Formation energy and elastic constant C44 of crystals of space group F-43m

Calculated formation energy and elastic constant C44 are given for 10 crystals of space group F-43m. The calculations were done with PBEsol in the unnamed plane-wave code.

| crystal | formation energy (eV/atom) | C44 (GPa) |
|---|---|---|
| LiCdAuSn | -0.295 | 30.4 |
| InFeAgPd | 0.023 | 68.9 |
| SnSiO4 | -2.008 | 35.3 |
| Cu6SiO8 | -0.554 | 9.1 |
| GaAgPtRu | 0.009 | 76.5 |
| Mg4SiGeO8 | -2.612 | 119.0 |
| HfTaAl4 | -0.310 | 88.8 |
| TaRuWMo | -0.092 | 118.6 |
| TiAgPtRu | -0.200 | 93.6 |
| TiMnRhGe | -0.625 | 105.5 |

Of all entries, the formation energy of InFeAgPd is highest (0.023 eV/atom). That of Mg4SiGeO8 is lowest (-2.612 eV/atom). A clear link between formation energy and elastic constant C44 is not seen here.